Calculated volume per atom and maximum atomic spin moment for crystals of three elements

We calculated volume per atom and maximum atomic spin moment for 8 crystals of three elements with revPBE, running VASP. The values follow.

```
crystal     structure  volume per atom (Å³)  max. spin moment of an atom (μB)
GaFe2Au        P4/mmm                 14.42                               2.6
Mg3VO4          Pm-3m                  9.94                               2.5
VBe3O4          Pm-3m                  7.66                               2.4
PdMoSi   half-Heusler                 17.51                               1.6
TiCo2Mo       Heusler                 13.68                               1.4
VFeC             P3m1                 10.37                               1.3
NiMoSi   half-Heusler                 14.83                               1.2
CoMoSi   half-Heusler                 14.36                               0.5
```

Volume per atom and maximum atomic spin moment show no clear relation in this table. Averaged over the 4 crystals that contain molybdenum, the maximum atomic spin moment is 1.2 μB, against 2.2 μB for the rest. GaFe2Au and CoMoSi have nearly the same volume per atom, 14.42 Å³ and 14.36 Å³, but clearly different maximum atomic spin moments, 2.6 μB and 0.5 μB. The largest maximum atomic spin moment is that of GaFe2Au, at 2.6 μB, and the smallest is that of CoMoSi, at 0.5 μB.